**Fermi velocity and mean nearest-neighbour distance for crystals of space group I4/mmm**

Using SIESTA with AM05, we calculated the Fermi velocity and mean nearest-neighbour distance of 19 crystals of space group I4/mmm, and the results are collected in the table.

\begin{tabular}{lrr}
\hline
crystal & mean Fermi velocity (×10⁵ m/s) & mean nearest-neighbour distance (Å) \\
\hline
Zn3Ge & 13.7 & 2.7652 \\
Hf2Hg & 3.8 & 2.9927 \\
AlCd2 & 12.5 & 2.8274 \\
Fe2Ni & 3.6 & 2.4411 \\
FeNi2 & 3.5 & 2.4582 \\
Zn3In & 15.8 & 2.8452 \\
In & 15.3 & 3.2912 \\
MoGe2 & 4.1 & 2.6799 \\
Al3Ag & 13.3 & 2.8437 \\
Al3Cu & 12.7 & 2.7441 \\
Hf2Cu & 4.2 & 2.7940 \\
Zn3Sn & 14.9 & 2.8717 \\
VAl3 & 2.2 & 2.6441 \\
InCu2 & 12.0 & 2.5893 \\
LiAu3 & 11.3 & 2.7931 \\
TiAl3 & 4.7 & 2.6985 \\
Al2Mo & 3.0 & 2.6739 \\
AlAu2 & 11.9 & 2.7284 \\
MoAs2 & 5.4 & 2.6715 \\
\hline
\end{tabular}

Values of Fermi velocity range from 2.2 ×10⁵ m/s for VAl3 up to 15.8 ×10⁵ m/s for Zn3In. Fermi velocity and mean nearest-neighbour distance tend to rise together here: where the Fermi velocity is higher, the mean nearest-neighbour distance is usually larger too. For Al3Cu (Fermi velocity 12.7 ×10⁵ m/s, mean nearest-neighbour distance 2.7441 Å) and Hf2Hg (Fermi velocity 3.8 ×10⁵ m/s, mean nearest-neighbour distance 2.9927 Å), the tendency fails: the higher Fermi velocity belongs to Al3Cu, yet its mean nearest-neighbour distance is smaller. InCu2 is another exception: its Fermi velocity is higher than that of Hf2Cu (12.0 ×10⁵ m/s vs. 4.2 ×10⁵ m/s), yet its mean nearest-neighbour distance is smaller (2.5893 Å vs. 2.7940 Å). Crystals that contain zinc, 3 in all, reach a mean Fermi velocity of 14.8 ×10⁵ m/s. The remaining ones come to 7.7 ×10⁵ m/s.